The volume per atom, density of states near the Fermi level and formation energy of crystals of space group Cmmm that contain oxygen

The entries of the following table give the volume per atom, density of states near the Fermi level and formation energy of 10 crystals of space group Cmmm that contain oxygen, as computed with PBE in Quantum ESPRESSO 7.5. Unlike the other columns, the mean atomic mass does not come from the calculations. It is fixed by the formula of each crystal.

```
crystal	volume per atom (Å³)	DOS within 0.2 eV of the Fermi level (states/eV per atom)	formation energy (eV/atom)	mean atomic mass (u)
MnWO4	11.3	0.3	-1.887	50.5
VGeO4	9.9	0.5	-1.947	31.3
TiVO4	10.3	0.5	-2.660	27.1
TiTaO4	11.4	0.5	-2.849	48.8
RuGeO4	10.4	0.5	-1.210	39.6
IrSO	14.0	0.6	-0.380	80.1
TiNbO4	11.3	0.6	-2.788	34.1
TiWO4	11.1	0.6	-2.397	49.3
RuSO	13.8	0.7	-0.513	49.7
HfWO4	12.2	0.8	-2.474	71.1
```

At 14.0 Å³, the volume per atom of IrSO is largest among these crystals, and at 9.9 Å³, that of VGeO4 is smallest. The volume per atom and the mean atomic mass broadly rise together. Where the volume per atom is larger, the mean atomic mass is usually higher too.

Comparing TiTaO4 with MnWO4 shows a departure from the tendency: TiTaO4 has the larger volume per atom (11.4 Å³ versus 11.3 Å³) but the lower mean atomic mass (48.8 u versus 50.5 u). A steady rise of the volume per atom is seen in TiVO4 10.3 Å³, TiNbO4 11.3 Å³, TiTaO4 11.4 Å³, a series whose members differ only in one element taken from successive rows of the same group.